The table lists the calculated effective electron mass, formation energy and minimum direct gap of 7 crystals of space group I4/m that contain oxygen, obtained with LDA in GPAW 26.7.0. Mean atomic masses are taken from the formulas, not from the calculations.

```json
[
  {"crystal": "Ca2TiSnO6", "mean atomic mass (u)": 34.3, "electron mass (mₑ)": 0.81, "formation energy (eV/atom)": -3.0354, "minimum direct gap (eV)": 3.385},
  {"crystal": "Sr2ZrSnS2O4", "mean atomic mass (u)": 51.3, "electron mass (mₑ)": 0.38, "formation energy (eV/atom)": -2.4837, "minimum direct gap (eV)": 3.047},
  {"crystal": "Sr2ZrHfO6", "mean atomic mass (u)": 54.1, "electron mass (mₑ)": 0.67, "formation energy (eV/atom)": -3.7046, "minimum direct gap (eV)": 3.904},
  {"crystal": "Sr2HfSnO6", "mean atomic mass (u)": 56.8, "electron mass (mₑ)": 0.39, "formation energy (eV/atom)": -3.1786, "minimum direct gap (eV)": 4.428},
  {"crystal": "Sr2TaBiO6", "mean atomic mass (u)": 66.1, "electron mass (mₑ)": 0.60, "formation energy (eV/atom)": -2.8506, "minimum direct gap (eV)": 2.476},
  {"crystal": "TiSnPb2O6", "mean atomic mass (u)": 67.7, "electron mass (mₑ)": 0.31, "formation energy (eV/atom)": -2.1602, "minimum direct gap (eV)": 2.338},
  {"crystal": "TaPb2BiO6", "mean atomic mass (u)": 90.0, "electron mass (mₑ)": 0.38, "formation energy (eV/atom)": -1.9723, "minimum direct gap (eV)": 1.701}
]
```

In general, the formation energy is lower for crystals whose effective electron mass is larger. Compared with Sr2ZrHfO6, Ca2TiSnO6 has the larger effective electron mass (0.81 mₑ against 0.67 mₑ), yet its formation energy is higher, at -3.0354 eV/atom against -3.7046 eV/atom. In the table, the largest effective electron mass belongs to Ca2TiSnO6 (0.81 mₑ) and the smallest effective electron mass to TiSnPb2O6 (0.31 mₑ).